### Calculated maximum atomic spin moments of crystals that contain zinc

In VASP, with r2SCAN, the maximum atomic spin moments were calculated for 11 crystals that contain zinc, and the table reports the results. All calculations start from structures previously relaxed with PBEsol. Unlike the other columns, the mean atomic mass comes from the formula rather than from the calculations.

| crystal | structure | mean atomic mass (u) | max. spin moment of an atom (μB) |
|---|---|---|---|
| Mn2ZnTe3 | P-3m1 | 93.0 | 4.180 |
| TbZn2Ga | Heusler | 89.9 | 5.785 |
| MnZnSe2 | P-3m1 | 69.6 | 4.383 |
| ZnCr2Se4 | spinel | 69.3 | 3.097 |
| ZnCr4CuSe8 | F-43m | 69.2 | 3.068 |
| Mn2ZnS4 | spinel | 43.4 | 3.551 |
| Zn2CoO3 | Imm2 | 39.6 | 2.546 |
| ZnFeO2 | P-6m2 | 38.3 | 3.662 |
| ZnNi2O4 | I4_1/a | 35.3 | 0.947 |
| V2ZnO4 | I4_1/amd | 33.0 | 1.720 |
| ZnAl4CuO8 | F-43m | 26.1 | 0.650 |

Among these crystals, TbZn2Ga has the largest maximum atomic spin moment, at 5.785 μB, while ZnAl4CuO8 has the smallest, at 0.650 μB. In general, a higher mean atomic mass goes with a larger maximum atomic spin moment in this table. The tendency does not hold for ZnCr4CuSe8 and ZnFeO2. Of the two, ZnCr4CuSe8 has the higher mean atomic mass (69.2 u against 38.3 u), while its maximum atomic spin moment is smaller: 3.068 μB against 3.662 μB. The 5 crystals that contain oxygen have a mean maximum atomic spin moment of 1.905 μB, the others one of 4.011 μB.